# Mean nearest-neighbour distance and formation energy of crystals of space group Pm

Calculations with vdW-DF-cx, run in SIESTA, provide the mean nearest-neighbour distance and formation energy of the 14 crystals of space group Pm listed below. The mean atomic mass is obtained from the formula, not from the computational results.

| crystal | mean nearest-neighbour distance (Å) | mean atomic mass (u) | formation energy (eV/atom) |
|---|---|---|---|
| InAg9AuSn | 2.90 | 116.78 | -0.030 |
| InAg9AuBi | 2.90 | 124.30 | 0.005 |
| InAg9AuSb | 2.89 | 117.03 | -0.013 |
| Sn4Se3S | 2.76 | 92.98 | -0.574 |
| ZrHf3Si3Ge | 2.59 | 97.95 | -0.846 |
| Mo4Te5S3 | 2.58 | 93.17 | -0.432 |
| ZrTa3Si3Ge | 2.54 | 98.87 | -0.458 |
| ZrTi3Si3Ge | 2.53 | 48.96 | -0.796 |
| ZrTi3Si4 | 2.51 | 43.40 | -0.842 |
| Ti3NbSi4 | 2.49 | 43.61 | -0.771 |
| NiPdPt2Ge4 | 2.46 | 105.72 | -0.382 |
| Ni2PtSi2Ge | 2.41 | 73.54 | -0.371 |
| ReMoS4 | 2.40 | 68.40 | -0.834 |
| Co2Ni2SiGe3 | 2.32 | 60.15 | -0.320 |

The formation energy is highest for InAg9AuBi, with 0.005 eV/atom, and lowest for ZrHf3Si3Ge, with -0.846 eV/atom. A higher formation energy is usually accompanied by a higher mean atomic mass in this table. Not every crystal fits. Co2Ni2SiGe3 has a higher formation energy than ZrHf3Si3Ge (-0.320 eV/atom against -0.846 eV/atom), but a lower mean atomic mass (60.15 u against 97.95 u). Ni2PtSi2Ge and ZrTa3Si3Ge also run against the tendency: the formation energy is higher for Ni2PtSi2Ge, at -0.371 eV/atom compared with -0.458 eV/atom, while the mean atomic mass of Ni2PtSi2Ge, 73.54 u, is lower than that of ZrTa3Si3Ge, 98.87 u. With formation energies of -0.846 eV/atom and -0.842 eV/atom, ZrHf3Si3Ge and ZrTi3Si4 are almost alike in this respect, whereas their mean atomic masses, 97.95 u and 43.40 u, are clearly apart. A mean formation energy of -0.013 eV/atom is found for the 3 entries that contain indium, against -0.602 eV/atom for the rest of the table.